# Crystals of space group I4mm: computed refractive index and lattice parameter a

r2SCAN calculations with the unnamed code were performed for 6 crystals of space group I4mm, and the resulting refractive index and lattice parameter a are given in the table.

| crystal | long-wavelength refractive index | a (Å) |
|---|---|---|
| Th4Se3SO4 | 2.703 | 5.688 |
| ZrTiPb2O6 | 2.453 | 5.678 |
| Ac4Br3ClO4 | 1.996 | 6.073 |
| Ba4I2BrClF4 | 1.771 | 6.400 |
| Cs2PtCl5F | 1.686 | 7.154 |
| Cs2PtClF5 | 1.551 | 6.839 |

With 2.703, the refractive index of Th4Se3SO4 is the highest in the set. The lowest refractive index, 1.551, is calculated for Cs2PtClF5. A broad inverse correlation between lattice parameter a and refractive index is observed, with a larger lattice parameter a mostly going together with a lower refractive index. An exception is provided by Th4Se3SO4 and ZrTiPb2O6: Th4Se3SO4 has the larger lattice parameter a (5.688 Å against 5.678 Å), yet its refractive index is higher (2.703 against 2.453). The 3 crystals that contain oxygen show a mean refractive index of 2.384, compared with 1.669 for the remaining ones.

It should be kept in mind that such calculations do not show whether every one of these crystals can be made. Some of them exist only on paper.